The volume per atom and density given here for 13 crystals of space group Cmmm were calculated, with MACE-MPA-0 as the method and MACE as the code. The mean atomic mass is listed for reference and follows from the formula, not from any calculation.

\begin{tabular}{lrrr}
\hline
crystal & volume per atom (Å³) & density (g/cm³) & mean atomic mass (u) \\
\hline
BaZrNi8Sn2 & 15.81 & 8.188 & 78 \\
InSbS4 & 24.17 & 4.177 & 61 \\
Lu2CoRu5B4 & 12.76 & 10.383 & 80 \\
MgZnGe2O4 & 12.39 & 5.007 & 37 \\
Al4Ni3Cu & 12.22 & 5.902 & 43 \\
AuPt & 16.89 & 19.268 & 196 \\
WTeO6 & 15.31 & 5.524 & 51 \\
Sr4TiRuO8 & 14.09 & 5.282 & 45 \\
MgFeF4 & 12.27 & 3.522 & 26 \\
PtIr & 15.44 & 20.821 & 194 \\
GaAlN2 & 11.65 & 4.445 & 31 \\
Ba3HfTi2O9 & 13.70 & 6.711 & 55 \\
ZrHf2SiO8 & 11.57 & 7.224 & 50 \\
\hline
\end{tabular}

In most cases, the crystal with the larger volume per atom also has the higher mean atomic mass. Compare InSbS4 and PtIr: InSbS4 has a larger volume per atom, 24.17 Å³ against 15.44 Å³, and still its mean atomic mass of 61 u is lower than the 194 u of PtIr. Of all entries, InSbS4 has the largest volume per atom (24.17 Å³), while ZrHf2SiO8 has the smallest (11.57 Å³). WTeO6 and PtIr have nearly the same volume per atom (15.31 Å³ and 15.44 Å³), but clearly different mean atomic mass: 51 u against 194 u.